Crystals that contain cadmium: computed minimum optical phonon frequency and band gap

We look at 18 crystals that contain cadmium in this table. The minimum optical phonon frequency and band gap were calculated with LDA, using the unnamed code.

| crystal | structure | min. optical phonon at Γ (cm⁻¹) | band gap (eV) |
|---|---|---|---|
| Cd2Au | I4/mcm | 39.00 | 0.000 |
| Al2CdSnO6 | P-6m2 | -235.92 | 0.000 |
| ThCd2 | P6/mmm | 70.12 | 0.000 |
| YNbCd2O6 | Fm-3m | -328.49 | 0.000 |
| ZnCdO2 | P3m1 | 62.82 | 0.000 |
| Cd2AgAu | Heusler | 89.80 | 0.000 |
| Cd6TeSe3S2 | P3m1 | 20.28 | 0.000 |
| CdPbTe2 | R-3m | 59.89 | 0.000 |
| Na2MgCd | P6_3/mmc | 39.80 | 0.000 |
| ZnCdTeSe | R3m | 34.43 | 0.000 |
| Cd2HgSeS2 | Cm | 32.38 | 0.179 |
| Zn5CdTe6 | C222 | 21.33 | 0.366 |
| ZnCd2Te2Se | Imm2 | 34.52 | 0.505 |
| Zn3CdO4 | C2/m | 108.39 | 0.509 |
| ZnCdTe2 | R3m | 34.24 | 0.703 |
| ZnCd3Te4 | P-43m | 35.67 | 0.738 |
| MgCdS2 | P3m1 | 60.69 | 1.871 |
| CdCN2 | R-3m | 202.17 | 2.211 |

Knowing the minimum optical phonon frequency of a crystal in this table does not tell you much about its band gap. The 4 crystals that contain oxygen have a mean minimum optical phonon frequency of -98.30 cm⁻¹. For the others the mean is 55.31 cm⁻¹. Of all crystals here, CdCN2 has the highest minimum optical phonon frequency: 202.17 cm⁻¹. YNbCd2O6 has the lowest minimum optical phonon frequency: -328.49 cm⁻¹. Keep in mind that LDA usually gives band gaps smaller than those measured. How should we read a negative phonon frequency? By convention it marks an imaginary frequency. So a negative entry in this table means the structure is unstable in its present form.